This table gives transverse speed of sound, volume per atom and elastic constant C11 for 10 crystals with the zinc-blende structure. None of these values are measured. They come from PET-OMat-S calculations carried out in UPET.

| crystal | transverse speed of sound (km/s) | volume per atom (Å³) | C11 (GPa) |
|---|---|---|---|
| BeS | 5.257 | 14.5 | 155.82 |
| MgO | 4.400 | 12.3 | 150.51 |
| ScN | 3.831 | 14.7 | 176.14 |
| ZnSe | 2.338 | 23.6 | 78.84 |
| MgSe | 2.210 | 27.0 | 57.52 |
| ZnTe | 1.855 | 29.5 | 55.90 |
| GePb | 1.787 | 33.5 | 54.80 |
| HgTe | 1.547 | 37.1 | 50.36 |
| CdTe | 1.521 | 36.4 | 44.07 |
| HgSe | 1.398 | 30.8 | 49.96 |

The transverse speed of sound and the volume per atom tend to move in opposite directions here: a higher transverse speed of sound usually comes with a smaller volume per atom. HgTe and HgSe go against this trend. HgTe has the higher transverse speed of sound of the two (1.547 km/s against 1.398 km/s), yet its volume per atom (37.1 Å³) is larger than that of HgSe (30.8 Å³). Of all the crystals listed, HgTe has the largest volume per atom, at 37.1 Å³. The smallest value belongs to MgO, at 12.3 Å³.